Below are the volume per atom and density of 10 crystals of space group Cmc2_1. The values come from PET-OMat-S+D3(BJ) calculations done in UPET, not from measurement. The mean atomic mass is not a result of the calculations. It follows directly from the formula.

```
crystal,mean atomic mass (u),volume per atom (Å³),density (g/cm³)
ScHO2,19.5,10.51,3.08
AlGa2N3,34.7,11.13,5.18
HfSi2C3,45.1,11.72,6.39
AlIn2N3,49.8,13.68,6.04
IF3,46.0,18.32,4.17
Na2S3,28.4,20.22,2.34
HgCl2,90.5,28.86,5.21
HgBr2,120.1,32.51,6.14
GaIn2Sb3,110.8,32.82,5.60
HgI2,151.5,38.94,6.46
```

As a rule, the mean atomic mass tends to be higher where the volume per atom is larger. Against the tendency, the mean atomic mass of Na2S3 is lower than that of HfSi2C3 (28.4 u against 45.1 u), even though Na2S3 has the larger volume per atom (20.22 Å³ against 11.72 Å³). HgI2 has the largest volume per atom in the table, 38.94 Å³, and ScHO2 the smallest, 10.51 Å³. For HgCl2 28.86 Å³, HgBr2 32.51 Å³, HgI2 38.94 Å³, where one element moves down a group, the volume per atom rises at every step. The mean volume per atom is 33.44 Å³ among the 3 crystals that contain mercury and 16.91 Å³ among all others.